Calculated values of distance to the site's neighbours and change in volume per atom for 9 point defects in crystals that contain oxygen follow. Method: PET-MAD-S 1.6. Program: UPET.

| crystal | crystal structure | defect | mean distance to neighbours (Å) | change in volume (%) |
|---|---|---|---|---|
| SrTiO3 | P4mm | Ni-doped, cell of 30 atoms | 1.9024 | -2.02 |
| Mg2ZnO3 | P-3m1 | 25% Al | 2.0000 | 4.67 |
| ZnAl2SnO6 | P-3m1 | In-doped, cell of 40 atoms | 2.0419 | 1.68 |
| AgO | P4_2/mmc | 12.5% N | 2.1000 | -0.90 |
| MgZnO2 | R-3m | In-doped, cell of 28 atoms | 2.1821 | 3.45 |
| Cd5HgO6 | C2/m | Au-doped, cell of 36 atoms | 2.2806 | 1.39 |
| BaCaNb2O6 | P4mm | Na-doped, cell of 40 atoms | 2.6598 | -0.50 |
| Ba2PbO4 | I4/mmm | 12.5% Cl | 2.7198 | 15.36 |
| BaTiO3 | R3m | Cs-doped, −1.6% biaxial strain in the (0001) plane, cell of 35 atoms | 2.9167 | 0.72 |

No trend links the change in volume per atom to the distance to the site's neighbours among the listed crystals. Of all entries, Ba2PbO4 with 12.5% Cl shows the largest change in volume per atom (15.36 %) and Ni-doped SrTiO3 the smallest change in volume per atom (-2.02 %).